This entry records calculated lattice parameter c, mean nearest-neighbour distance and lattice parameter b for 10 crystals of space group Ima2. All values were obtained with GFN1-xTB as implemented in tblite 0.8.0.

```
crystal,c (Å),mean nearest-neighbour distance (Å),b (Å)
In2AsP,12.037,2.5911,8.511
SiGe5Sn2,11.807,2.5059,8.353
AlInP2,11.512,2.4321,8.130
Al3GaSbAs3,11.457,2.4361,8.074
Al2GaInAsP3,11.243,2.4108,8.029
AlGa2InAsP3,11.405,2.4166,8.020
GaAlAs2,11.354,2.4383,8.013
GaAlP2,11.199,2.4068,7.913
Al2AsP,11.116,2.3869,7.854
B2PN,8.324,1.7092,5.881
```

A larger lattice parameter c generally goes together with a larger lattice parameter b in this table. The tendency does not hold for AlGa2InAsP3 and Al2GaInAsP3. Although the lattice parameter c of AlGa2InAsP3 is larger (11.405 Å, compared with 11.243 Å), its lattice parameter b of 8.020 Å is smaller than the 8.029 Å of Al2GaInAsP3. In2AsP shows the largest lattice parameter c, 12.037 Å, whereas B2PN shows the smallest, 8.324 Å.